### Data for crystals of two elements: net spin moment per atom, formation energy and mean nearest-neighbour distance

I used Quantum ESPRESSO 7.5 with PBE+D2 to calculate the net spin moment per atom, formation energy and mean nearest-neighbour distance of 6 crystals of two elements. The table collects the results.

| crystal | structure | net moment per atom (μB) | formation energy (eV/atom) | mean nearest-neighbour distance (Å) |
|---|---|---|---|---|
| MnCl2 | R-3m | 1.667 | -1.15 | 2.5308 |
| MnCl2 | CdI2 type | 1.667 | -1.15 | 2.5308 |
| MnCl2 | fluorite | 1.667 | -0.83 | 2.7471 |
| Cr2Te3 | R-3 | 1.211 | -0.19 | 2.7165 |
| Co2Te3 | R-3 | 0.106 | -0.09 | 2.5585 |
| CoAg | WC type | 0.867 | 0.49 | 2.6839 |

I split the table into the 3 crystals that contain chlorine and the others. The mean net spin moment per atom is 1.667 μB for the first group and 0.728 μB for the second. In most pairs of crystals, the one with the higher formation energy has the smaller net spin moment per atom. The tendency does not hold for CoAg and Co2Te3. The formation energy of CoAg is higher (0.49 eV/atom against -0.09 eV/atom), but its net spin moment per atom (0.867 μB) is larger than that of Co2Te3 (0.106 μB).